Fermi velocity and density of states near the Fermi level of crystals that contain silver

Using GPAW with PBE, we obtained the Fermi velocity and density of states near the Fermi level of 11 crystals that contain silver, listed in the table below. The mean atomic mass column is computed from the chemical formula alone.

```
crystal,structure,mean Fermi velocity (×10⁵ m/s),DOS within 0.2 eV of the Fermi level (states/eV per atom),mean atomic mass (u)
CoAgO2,P4/mmm,2.5,0.91,49.7
FeAgSO,R3m,2.6,0.63,52.9
MnAl2Ag,P4/mmm,4.1,0.45,54.2
NiAgAsCl,R3m,3.2,0.63,69.2
NbAlCuAg,P4mm,6.2,0.31,72.8
GaCu2Ag,F-43m,11.8,0.28,76.2
CoAgAs2,P-3m1,3.9,0.69,79.2
AlCuAgPt,Pmmm,6.9,0.38,98.4
GaAgTe2,R3m,3.3,0.27,108.2
CuAgSnBi,P3m1,8.2,0.40,124.8
AgAu2Pd,P-6m2,8.1,0.40,152.1
```

- GaCu2Ag reaches the highest Fermi velocity in the table (11.8 ×10⁵ m/s), while CoAgO2 has the lowest (2.5 ×10⁵ m/s).
- The Fermi velocity and the mean atomic mass tend to move together. Where the Fermi velocity is higher, the mean atomic mass is mostly higher too.
- Compare NbAlCuAg and GaAgTe2: the Fermi velocity is 6.2 ×10⁵ m/s for NbAlCuAg and 3.3 ×10⁵ m/s for GaAgTe2, while the mean atomic mass is 72.8 u and 108.2 u. Against the tendency, the mean atomic mass of NbAlCuAg is lower.
- Likewise, GaCu2Ag has a higher Fermi velocity than AlCuAgPt (11.8 ×10⁵ m/s against 6.9 ×10⁵ m/s), and still its mean atomic mass is lower: 76.2 u for GaCu2Ag, 98.4 u for AlCuAgPt.
- Averaged over the 4 crystals that contain copper, the Fermi velocity is 8.3 ×10⁵ m/s. The remaining crystals average 4.0 ×10⁵ m/s.